The following table gives the effective hole mass and mean nearest-neighbour distance of 15 crystals of space group Cm, as calculated in Quantum ESPRESSO with PBEsol.

```
crystal,hole mass (mₑ),mean nearest-neighbour distance (Å)
Y2Tl2Te3S,0.392,2.98
CsGeI2Br,0.103,2.93
Ga3InO6,1.420,1.88
ScInN2,0.680,2.10
AlInSbP,0.182,2.52
AlGaB2N4,0.690,1.67
YSc2Ga3N6,0.721,2.08
Ga3SbAsP,0.074,2.42
Zn4TeSe2S,0.240,2.40
Y2AlIn3N6,0.698,2.18
Ga2AsP,0.170,2.38
Sc3AlGaN5,0.455,2.12
MgZnCd3Te5,0.205,2.73
Cs2Ge2Br3Cl3,0.082,2.75
Al4GaInN6,0.738,1.91
```

In most cases, a larger mean nearest-neighbour distance goes together with a smaller effective hole mass. Comparing Y2Tl2Te3S with Ga3SbAsP shows an exception. The mean nearest-neighbour distance of Y2Tl2Te3S is larger (2.98 Å against 2.42 Å), while its effective hole mass is larger (0.392 mₑ against 0.074 mₑ). The mean nearest-neighbour distance of Ga3InO6 (1.88 Å) is close to that of Al4GaInN6 (1.91 Å), but the effective hole mass is clearly different, at 1.420 mₑ against 0.738 mₑ.